### Point defects in crystals that contain titanium compared by distance to the site's neighbours and density of states near the Fermi level

I calculated the distance to the site's neighbours and density of states near the Fermi level for 7 point defects in crystals that contain titanium with r2SCAN, using VASP, and put the results in the table below.

```
crystal      crystal structure                      defect  mean distance to neighbours (Å)  DOS within 0.4 eV of the Fermi level (states/eV per atom)
Ti2Pd3                    Cmcm                    8.33% Ag                           2.8591                                                        0.8
Ti2Ta2Si3Ge                 Pm  In-doped, cell of 32 atoms                           2.8103                                                        0.6
TiPdPt2Si4                  Pm                      25% Sb                           2.7926                                                        0.5
TiCo2Sn                Heusler  In-doped, cell of 32 atoms                           2.6404                                                        0.3
HfTi4VN6                  P3m1                     16.7% O                           2.2199                                                        0.5
ZrTiC2                    R-3m                       25% W                           2.1960                                                        0.2
Ti2TaSiC2                P-6m2                       25% W                           2.1946                                                        0.4
```

There is a general tendency for the distance to the site's neighbours to be larger where the density of states near the Fermi level is higher, with some exceptions. A case that breaks the pattern is HfTi4VN6 with 16.7% O. Its density of states near the Fermi level is higher than that of In-doped TiCo2Sn (0.5 states/eV per atom vs. 0.3 states/eV per atom), and still its distance to the site's neighbours is smaller, 2.2199 Å against 2.6404 Å for In-doped TiCo2Sn. The density of states near the Fermi level ranges from 0.2 states/eV per atom for ZrTiC2 with 25% W up to 0.8 states/eV per atom for Ti2Pd3 with 8.33% Ag.